Density, formation energy and mean nearest-neighbour distance for crystals that contain germanium

For 11 crystals that contain germanium we ran LDA calculations in VASP 6.6.1. The table shows the resulting density, formation energy and mean nearest-neighbour distance. We list the mean atomic mass for reference. It is obtained from the formula alone.

```
crystal,density (g/cm³),mean atomic mass (u),formation energy (eV/atom),mean nearest-neighbour distance (Å)
Ge3SnO8 (C2/m),6.5,38.7,-2.056,1.895
ZnGeN2 (Pna2_1),6.2,41.5,-0.513,1.885
MgIn2GeO6 (P-6m2),6.1,42.3,-2.059,1.941
LuScTiGeO6 (R3),6.1,43.6,-3.275,1.975
HfSiGeSnO8 (P-1),7.1,43.8,-2.701,1.852
Ge9C (R3m),5.5,66.6,0.282,2.294
Nb2GeC (P3m1),6.9,67.6,0.208,2.158
TaCo6Ge6 (P6/mmm),10.1,74.6,-0.335,2.409
CrGa4Fe2WGe4 (I-42m),8.6,76.4,-0.056,2.479
GeSnTe2S2 (Pm),5.8,85.1,-0.169,2.657
GeSnTe4 (I-4),6.0,117.0,0.012,2.641
```

The largest mean nearest-neighbour distance in the table belongs to GeSnTe2S2 (2.657 Å). The smallest mean nearest-neighbour distance belongs to HfSiGeSnO8 (1.852 Å). Crystals with a higher mean atomic mass tend to have a larger mean nearest-neighbour distance as well, though not in every case. Not every pair follows this. For HfSiGeSnO8 the mean atomic mass is 43.8 u and the mean nearest-neighbour distance is 1.852 Å. For Ge3SnO8 they are 38.7 u and 1.895 Å. So the higher mean atomic mass here comes with the smaller mean nearest-neighbour distance.